Degree of spin polarisation near the Fermi level, density, maximum atomic spin moment and density of states near the Fermi level across a set of crystals of space group P2/m

This table collects calculated values for 6 crystals of space group P2/m. The properties shown are degree of spin polarisation near the Fermi level, density, maximum atomic spin moment and density of states near the Fermi level, and every value comes from PBEsol calculations in GPAW.

| crystal | degree of spin polarisation (%) | density (g/cm³) | max. spin moment of an atom (μB) | DOS within 0.2 eV of the Fermi level (states/eV per atom) |
|---|---|---|---|---|
| MnGaSe2Cl | 20.8 | 4.788 | 4.158 | 0.2 |
| FeNiPtIr | 26.5 | 16.002 | 2.754 | 1.1 |
| MnFeCo3Pd3 | 48.5 | 9.993 | 3.254 | 1.0 |
| MnCr3Te4 | 16.9 | 7.154 | 3.494 | 0.7 |
| MnWB8 | 19.4 | 6.872 | 0.603 | 0.2 |
| VCuCl2F | 100.0 | 3.914 | 2.460 | 0.4 |

As a rule, crystals with a higher density also have a higher density of states near the Fermi level, though the rule does not hold in every case. MnWB8 does not follow this pattern. Its density of 6.872 g/cm³ is higher than the 3.914 g/cm³ of VCuCl2F, yet its density of states near the Fermi level, 0.2 states/eV per atom, is lower than that of VCuCl2F (0.4 states/eV per atom). Of all the crystals in the table, FeNiPtIr has the highest density, at 16.002 g/cm³, and VCuCl2F has the lowest density, at 3.914 g/cm³.